Below are calculated defect formation energy, maximum shift of a host atom and outward shift of the neighbours for 12 point defects in crystals that contain antimony. Method: PET-OMat-S, program: UPET 0.3.1.

```
crystal     crystal structure                                                defect  defect formation energy (eV)  max. shift of a host atom (Å)  mean outward shift of neighbours (Å)
AlGa2Sb2As               P3m1                   Al-on-As antisite, cell of 24 atoms                           1.9                            0.1                                  0.00
Mg3Sb2                  P-3m1            Mg vacancy (6-fold site), cell of 44 atoms                           1.3                            0.1                                  0.08
AlGaIn2Sb4               Pmm2                   Al-on-In antisite, cell of 32 atoms                          -0.1                            0.1                                 -0.13
Ga3SbAs2                 P3m1     Sb-on-As antisite (site 2 of 4), cell of 36 atoms                           0.4                            0.1                                  0.13
Al4Sb3As                I-42m                   Sb-on-As antisite, cell of 32 atoms                           0.7                            0.1                                  0.14
Bi3SbTe6                    –     Te vacancy (site 5 of 6), sheet, cell of 19 atoms                           1.4                            0.2                                 -0.04
In4Sb2AsP               P-42m                    P-on-Sb antisite, cell of 32 atoms                          -0.2                            0.2                                 -0.20
Pt4Bi7Sb                   R3     Pt-on-Bi antisite (site 3 of 3), cell of 24 atoms                           1.2                            0.3                                 -0.09
Zr2CuSb3                P-4m2                          Zr vacancy, cell of 23 atoms                           2.9                            0.3                                 -0.03
Al3SbP2                    Cc     Sb-on-Al antisite (site 1 of 3), cell of 36 atoms                           2.2                            0.4                                  0.24
BiSbTe2Se                   –            Te-on-Sb antisite, sheet, cell of 20 atoms                           1.0                            0.4                                  0.13
AlGa3InSb5                R3m  Sb vacancy (next to 1 Al and 3 Ga), cell of 29 atoms                           2.6                            0.7                                 -0.29
```

The outward shift of the neighbours runs from -0.29 Å for the Sb vacancy in AlGa3InSb5 up to 0.24 Å for the Sb-on-Al antisite in Al3SbP2. There is no clear trend linking outward shift of the neighbours to maximum shift of a host atom among these crystals. Splitting the table: 3 crystals contain indium, and their mean outward shift of the neighbours is -0.21 Å, against 0.06 Å for the remaining ones.

For the defect energies, atoms are exchanged with the pure elements, and the defects carry no charge.